Mean nearest-neighbour distance and formation energy of crystals of space group P1

The table below lists the mean nearest-neighbour distance and formation energy of 18 crystals of space group P1, calculated with MACE-MPA-0 in MACE. The mean atomic mass depends only on the formula, so it is not a result of the calculations.

```json
[
  {"crystal": "Na4MgZnSi2O8", "mean nearest-neighbour distance (Å)": 1.8596, "formation energy (eV/atom)": -2.4380, "mean atomic mass (u)": 23},
  {"crystal": "AlInP6O18", "mean nearest-neighbour distance (Å)": 1.5592, "formation energy (eV/atom)": -2.3880, "mean atomic mass (u)": 24},
  {"crystal": "ZrTiSi2O8", "mean nearest-neighbour distance (Å)": 1.6873, "formation energy (eV/atom)": -3.0702, "mean atomic mass (u)": 27},
  {"crystal": "SiGeO4", "mean nearest-neighbour distance (Å)": 1.6729, "formation energy (eV/atom)": -2.3818, "mean atomic mass (u)": 27},
  {"crystal": "SiGeSO3", "mean nearest-neighbour distance (Å)": 1.7451, "formation energy (eV/atom)": -1.8586, "mean atomic mass (u)": 30},
  {"crystal": "Zn3CdSi2Ge2O12", "mean nearest-neighbour distance (Å)": 1.8796, "formation energy (eV/atom)": -1.8259, "mean atomic mass (u)": 35},
  {"crystal": "ScGa11Ge6O30", "mean nearest-neighbour distance (Å)": 1.8416, "formation energy (eV/atom)": -1.9901, "mean atomic mass (u)": 36},
  {"crystal": "HfSi2GeN4O2", "mean nearest-neighbour distance (Å)": 1.7240, "formation energy (eV/atom)": -1.5104, "mean atomic mass (u)": 40},
  {"crystal": "LaYSiGeO7", "mean nearest-neighbour distance (Å)": 1.8084, "formation energy (eV/atom)": -3.0660, "mean atomic mass (u)": 40},
  {"crystal": "AlInSO2", "mean nearest-neighbour distance (Å)": 1.9723, "formation energy (eV/atom)": -1.8197, "mean atomic mass (u)": 41},
  {"crystal": "Zn4SiGe2SnN8", "mean nearest-neighbour distance (Å)": 1.8985, "formation energy (eV/atom)": -0.3251, "mean atomic mass (u)": 42},
  {"crystal": "ZrHf2SnO8", "mean nearest-neighbour distance (Å)": 2.0610, "formation energy (eV/atom)": -3.1649, "mean atomic mass (u)": 58},
  {"crystal": "CuInS2", "mean nearest-neighbour distance (Å)": 2.3635, "formation energy (eV/atom)": -0.4639, "mean atomic mass (u)": 61},
  {"crystal": "La3Y3TaNbS14", "mean nearest-neighbour distance (Å)": 2.5664, "formation energy (eV/atom)": -1.6927, "mean atomic mass (u)": 64},
  {"crystal": "Zn2CdSe2S", "mean nearest-neighbour distance (Å)": 2.4558, "formation energy (eV/atom)": -0.6989, "mean atomic mass (u)": 72},
  {"crystal": "MgZnCd2Te3Se", "mean nearest-neighbour distance (Å)": 2.6443, "formation energy (eV/atom)": -0.6359, "mean atomic mass (u)": 97},
  {"crystal": "Al3PdPt3Ge", "mean nearest-neighbour distance (Å)": 2.5949, "formation energy (eV/atom)": -0.8468, "mean atomic mass (u)": 106},
  {"crystal": "PdPt3Bi3Sb5", "mean nearest-neighbour distance (Å)": 2.7345, "formation energy (eV/atom)": -0.3639, "mean atomic mass (u)": 161}
]
```

In this set, a higher mean atomic mass generally comes with a higher formation energy, although the relation is not strict. ZrHf2SnO8 goes against the trend when set beside SiGeSO3. Its mean atomic mass is higher, 58 u against 30 u, while its formation energy is lower, -3.1649 eV/atom against -1.8586 eV/atom. Zn4SiGe2SnN8 has the highest formation energy in the set, at -0.3251 eV/atom, while the lowest formation energy belongs to ZrHf2SnO8, at -3.1649 eV/atom.